Here we have calculated the work function and density of states near the Fermi level for 10 films that contain tantalum, using PBEsol as the method and SIESTA as the program, and collected the results in a table. It is important to know that the atomic positions and cell shapes came from an earlier relaxation with r2SCAN.

```
crystal           crystal structure    film  work function (eV)  DOS within 0.2 eV of the Fermi level (states/eV per atom)
TaAsO(010)                   P2_1/c  11.3 Å               4.566                                                       0.31
ScTaN2(11-20)              P6_3/mmc   6.1 Å               2.997                                                       0.32
Zr2TaSiC4(11-20)               P3m1   5.1 Å               3.256                                                       0.38
TaNb2CN2(110)                  I4mm   4.4 Å               3.099                                                       0.50
TaPt3(100)                     Pmmn   9.1 Å               4.982                                                       0.57
TaNi3(001)                     Pmmn   9.0 Å               4.171                                                       0.63
HfTaN2(11-20)                 P-6m2   4.5 Å               3.530                                                       0.72
TaW6(10-10)                     R-3   6.8 Å               4.234                                                       0.89
Ta8Au(110)                   I4/mmm  20.4 Å               4.405                                                       0.93
TaNb4Mo5(110)                P4/mmm   4.5 Å               4.164                                                       1.43
```

Reading down the column, we find that the density of states near the Fermi level is highest for TaNb4Mo5(110), at 1.43 states/eV per atom, and lowest for TaAsO(010), at 0.31 states/eV per atom. Knowing the density of states near the Fermi level of a crystal in this table does not tell us much about its work function, since the two show no clear relation here.